## Calculated surface energy and band gap of films that contain indium

Calculations with PBE in Quantum ESPRESSO give the surface energy and band gap for each of the 9 films that contain indium in the table.

```
crystal,crystal structure,film,surface energy (J/m²),band gap (eV)
InBi(001),P4/nmm,5.0 Å,0.200,0.00
InP(110),zinc blende,6.3 Å,0.628,0.73
Sr2InSbN4(100),C2/m,17.4 Å,1.569,0.00
Sc3AlInN5(010),Imm2,6.8 Å,0.974,1.24
InCuSeS(010),Cc,4.0 Å,0.277,1.35
InSe(010),Pnnm,5.6 Å,0.472,0.00
InN(001),rock salt,9.4 Å,0.743,0.00
GaInBiI(10-10),P6_3mc,8.8 Å,0.136,0.00
In2CO(11-20),P3m1,5.5 Å,0.949,0.00
```

Sorting the crystals by band gap leaves the surface energy without any clear order, so the two appear unrelated in this set. Among the crystals, 3 contain nitrogen. Their mean surface energy is 1.095 J/m², while the other crystals have a mean of 0.444 J/m².